**Computed volume per atom, density and band gap for a set of crystals that contain phosphorus**

For 13 crystals that contain phosphorus, the volume per atom, density and band gap were computed with PBE+D3. The program used was GPAW. The table summarises the results. The mean atomic mass is included for comparison. It is fixed by the formula and is not a computed result.

| crystal | volume per atom (Å³) | density (g/cm³) | mean atomic mass (u) | band gap (eV) |
|---|---|---|---|---|
| AlP (zinc blende) | 20.6 | 2.336 | 29.0 | 1.602 |
| Ga4Bi2SbP (I-42m) | 28.3 | 6.221 | 106.2 | 0.000 |
| GaIn3P4 (P-4m2) | 24.5 | 4.563 | 67.3 | 0.700 |
| AlGaPN (P3m1) | 15.9 | 3.709 | 35.4 | 0.000 |
| Ga4PN3 (P3m1) | 13.9 | 5.256 | 44.0 | 0.000 |
| Ga2AsP (P2/m) | 22.4 | 4.553 | 61.3 | 0.397 |
| Ga2AsP (P2_1/m) | 22.4 | 4.554 | 61.3 | 0.457 |
| In4SbAs2P (Pm) | 29.4 | 5.371 | 95.2 | 0.000 |
| Ca2PI (R-3m) | 29.1 | 3.393 | 59.5 | 1.611 |
| CeP (rock salt) | 23.8 | 5.973 | 85.5 | 0.000 |
| GaAlP2 (P3m1) | 20.8 | 3.171 | 39.7 | 1.583 |
| Al2GaAsP2 (Imm2) | 21.5 | 3.352 | 43.4 | 1.466 |
| Al4SbAs2P (Pm) | 23.9 | 3.563 | 51.3 | 0.761 |

The 5 crystals that contain aluminium have a mean band gap of 1.082 eV, while the others have a mean of 0.396 eV. Broadly speaking, the density decreases as the band gap increases in this set, so that a larger band gap generally means a lower density. The tendency does not hold for every pair. Compare GaIn3P4 and AlGaPN: GaIn3P4 has the larger band gap (0.700 eV against 0.000 eV), while its density is higher (4.563 g/cm³ against 3.709 g/cm³). One more exception can be observed. Here Ca2PI shows a larger band gap than GaAlP2, with 1.611 eV against 1.583 eV, while the density of Ca2PI (3.393 g/cm³) is higher than that of GaAlP2 (3.171 g/cm³).